Calculated ionisation energy, electron affinity and band gap of films that contain potassium

The table that follows gathers 11 films that contain potassium together with their ionisation energy, electron affinity and band gap. The values are not measured but calculated, with PBE as implemented in SIESTA. The atomic positions and cell shapes are those obtained by an earlier relaxation with PBEsol.

```json
[
  {"crystal": "K5Br2Cl3(100)", "crystal structure": "Immm", "film": "6.7 Å", "ionisation energy (eV)": 5.267, "electron affinity (eV)": 0.97, "band gap (eV)": 4.292},
  {"crystal": "KClO4(001)", "crystal structure": "Pnma", "film": "3.6 Å", "ionisation energy (eV)": 7.078, "electron affinity (eV)": 1.14, "band gap (eV)": 5.937},
  {"crystal": "CsKMnH6(110)", "crystal structure": "F-43m", "film": "9.0 Å", "ionisation energy (eV)": 4.889, "electron affinity (eV)": 3.00, "band gap (eV)": 1.889},
  {"crystal": "K4ZnP2(11-20)", "crystal structure": "R-3m", "film": "11.2 Å", "ionisation energy (eV)": 2.092, "electron affinity (eV)": 1.36, "band gap (eV)": 0.728},
  {"crystal": "KAgSiO3(001)", "crystal structure": "C2/c", "film": "7.5 Å", "ionisation energy (eV)": 5.039, "electron affinity (eV)": 2.65, "band gap (eV)": 2.391},
  {"crystal": "KNa2SbS4(001)", "crystal structure": "I-42m", "film": "11.7 Å", "ionisation energy (eV)": 5.878, "electron affinity (eV)": 3.64, "band gap (eV)": 2.241},
  {"crystal": "K2BiSbTe4(010)", "crystal structure": "C2/m", "film": "11.2 Å", "ionisation energy (eV)": 4.110, "electron affinity (eV)": 3.18, "band gap (eV)": 0.932},
  {"crystal": "KMo3Te3(0001)", "crystal structure": "P6_3/m", "film": "9.1 Å", "ionisation energy (eV)": 4.175, "electron affinity (eV)": 3.97, "band gap (eV)": 0.210},
  {"crystal": "KSbO3(11-20)", "crystal structure": "R-3", "film": "8.1 Å", "ionisation energy (eV)": 6.071, "electron affinity (eV)": 3.81, "band gap (eV)": 2.258},
  {"crystal": "K2PtH4(100)", "crystal structure": "I4/mmm", "film": "14.2 Å", "ionisation energy (eV)": 4.685, "electron affinity (eV)": 2.19, "band gap (eV)": 2.493},
  {"crystal": "KLaHf2O6(100)", "crystal structure": "I-42m", "film": "8.5 Å", "ionisation energy (eV)": 5.607, "electron affinity (eV)": 1.99, "band gap (eV)": 3.622}
]
```

The largest electron affinity in the table belongs to KMo3Te3(0001) and the smallest to K5Br2Cl3(100). A larger electron affinity goes, in most cases, with a smaller band gap.

Consider KSbO3(11-20) and K4ZnP2(11-20). The electron affinity is 3.81 eV for KSbO3(11-20) and 1.36 eV for K4ZnP2(11-20), so KSbO3(11-20) has the larger electron affinity. Its band gap, however, is larger: 2.258 eV, as against 0.728 eV. Averaged over the 3 crystals that contain antimony, the electron affinity is 3.54 eV. For the remaining crystals the mean is 2.16 eV.